# Crystals that contain aluminium and their shear modulus, Poisson's ratio and bulk modulus

I ran MEAM calculations in LAMMPS for 14 crystals that contain aluminium. The table gives their shear modulus, Poisson's ratio and bulk modulus.

```
crystal    structure  shear modulus (GPa)  Poisson's ratio  bulk modulus (GPa)
AlPt           P2_13                 74.0            0.349              219.98
Al3Co     Cu3Au type                 59.8            0.282              117.31
Al2CoNi         P2/m                 86.6            0.271              159.88
Al6Co           Immm                 39.8            0.322               98.74
Al2CoNi         P2_1                 53.4            0.333              141.59
AlPt       CsCl type                 67.9            0.372              242.03
MgAl         WC type                 23.1            0.300               50.17
Al3Co         P4/mmm                 49.7            0.309              113.80
MgAl7          P-6m2                 27.9            0.321               68.62
AlN        rock salt                214.8            0.191              276.45
AlNi            R-3m                 62.2            0.303              136.94
Mg5Al3          Amm2                 20.4            0.309               46.71
Al6CoNi2       P-31m                 40.0            0.342              113.07
AlPd8         I4/mmm                 45.6            0.390              191.34
```

Crystals with a higher shear modulus mostly have a higher bulk modulus as well. It is a tendency, not a strict rule. Compare Al3Co (Cu3Au type) with AlPd8. Al3Co (Cu3Au type) has the higher shear modulus of the two, 59.8 GPa against 45.6 GPa. Its bulk modulus is still lower, 117.31 GPa against 191.34 GPa. Al2CoNi (P2/m) and AlPt (CsCl type) form a further exception. Al2CoNi (P2/m) has 86.6 GPa for its shear modulus and AlPt (CsCl type) has 67.9 GPa, so the shear modulus of Al2CoNi (P2/m) is higher. Even so, Al2CoNi (P2/m) has a bulk modulus of 159.88 GPa, which is lower than the 242.03 GPa of AlPt (CsCl type). Split the table by whether the crystals contain magnesium. The 3 that do average 55.17 GPa in bulk modulus, the others 164.65 GPa. The bulk modulus of AlN is the highest here, 276.45 GPa. The bulk modulus of Mg5Al3 is the lowest, 46.71 GPa.